**Density of states near the Fermi level and maximum atomic spin moment across a set of lead-doped crystals that contain oxygen**

The table lists the density of states near the Fermi level and maximum atomic spin moment of 7 lead-doped crystals that contain oxygen, all calculated with PBEsol in the unnamed code.

```json
[
  {"crystal": "Ba2NbFeO6", "crystal structure": "P4/mmm", "defect": "Pb-doped, cell of 30 atoms", "DOS within 0.4 eV of the Fermi level (states/eV per atom)": 0.2, "max. spin moment of an atom (μB)": 3.16},
  {"crystal": "Sr2RuSnO6", "crystal structure": "I4/m", "defect": "Pb-doped, cell of 40 atoms", "DOS within 0.4 eV of the Fermi level (states/eV per atom)": 0.3, "max. spin moment of an atom (μB)": 1.05},
  {"crystal": "VO2", "crystal structure": "P4_2/mnm", "defect": "Pb-doped, cell of 24 atoms", "DOS within 0.4 eV of the Fermi level (states/eV per atom)": 0.5, "max. spin moment of an atom (μB)": 0.92},
  {"crystal": "Ca2Co2O5", "crystal structure": "Pbam", "defect": "Pb-doped, cell of 36 atoms", "DOS within 0.4 eV of the Fermi level (states/eV per atom)": 0.6, "max. spin moment of an atom (μB)": 1.60},
  {"crystal": "FeRuBi2O6", "crystal structure": "R3", "defect": "Pb-doped, cell of 40 atoms", "DOS within 0.4 eV of the Fermi level (states/eV per atom)": 0.6, "max. spin moment of an atom (μB)": 3.37},
  {"crystal": "BaRuO3", "crystal structure": "cubic perovskite", "defect": "Pb-doped, cell of 35 atoms", "DOS within 0.4 eV of the Fermi level (states/eV per atom)": 0.7, "max. spin moment of an atom (μB)": 0.78},
  {"crystal": "Fe2O3", "crystal structure": "R-3c", "defect": "Pb-doped, cell of 40 atoms", "DOS within 0.4 eV of the Fermi level (states/eV per atom)": 0.8, "max. spin moment of an atom (μB)": 3.26}
]
```

Across this set, the maximum atomic spin moment does not follow the density of states near the Fermi level in any clear way.